## Computed volume per atom, elastic constant C44 and transverse speed of sound of crystals of three elements

The values of volume per atom, elastic constant C44 and transverse speed of sound in the table come from PBEsol calculations in the unnamed code on 10 crystals of three elements.

```
crystal   structure  volume per atom (Å³)  C44 (GPa)  transverse speed of sound (km/s)
TaW2N3          R32                10.237      163.8                               3.6
SrCaS2       P4/mmm                24.595       29.2                               3.4
TaMoSi        P-62m                15.037      153.2                               3.4
YInO3           R3c                13.492       57.7                               3.0
Mg2ZrO4       I-42d                13.550       44.4                               2.8
AlInAs2       I-42d                25.277       43.1                               2.6
GeSb2O6          R3                13.482       34.2                               2.5
NaInS2        I-42d                26.176       16.2                               1.7
In2HgTe4      I-42m                34.233       18.3                               1.5
WPbSe4       I4_1/a                27.880        6.3                               1.1
```

The volume per atom reaches its maximum for In2HgTe4 (34.233 Å³) and its minimum for TaW2N3 (10.237 Å³). Where the elastic constant C44 is higher, the volume per atom is usually smaller. An exception is TaMoSi, whose elastic constant C44 of 153.2 GPa is higher than that of GeSb2O6 (34.2 GPa), while its volume per atom, 15.037 Å³, is larger than that of GeSb2O6, 13.482 Å³. The 3 crystals that contain oxygen have a mean volume per atom of 13.508 Å³, the others one of 23.348 Å³.